Below are 6 crystals of space group P3m1 that contain sulfur with their elastic constant C12, lattice parameter a and minimum optical phonon frequency, each calculated with PBEsol using CP2K.

```
crystal    C12 (GPa)  a (Å)  min. optical phonon at Γ (cm⁻¹)
Hg4TeSe2S         42   4.39                            16.23
Hg4Se3S           45   4.32                            18.98
Zn4TeSeS2         47   3.98                            36.52
Pb4TeSeS2         51   5.19                            24.95
Ni2SeS           120   3.64                            54.77
Cd3TeSeS          38   4.37                            24.93
```

The elastic constant C12 ranges from 38 GPa for Cd3TeSeS to 120 GPa for Ni2SeS. A higher elastic constant C12 generally goes along with a higher minimum optical phonon frequency in this table, although the trend is not strict. Hg4TeSe2S runs against this trend. Its elastic constant C12 is higher than that of Cd3TeSeS (42 GPa against 38 GPa), yet its minimum optical phonon frequency is lower (16.23 cm⁻¹ against 24.93 cm⁻¹).

Such calculations do not reveal whether each of these crystals can be made. A few of them exist only on paper.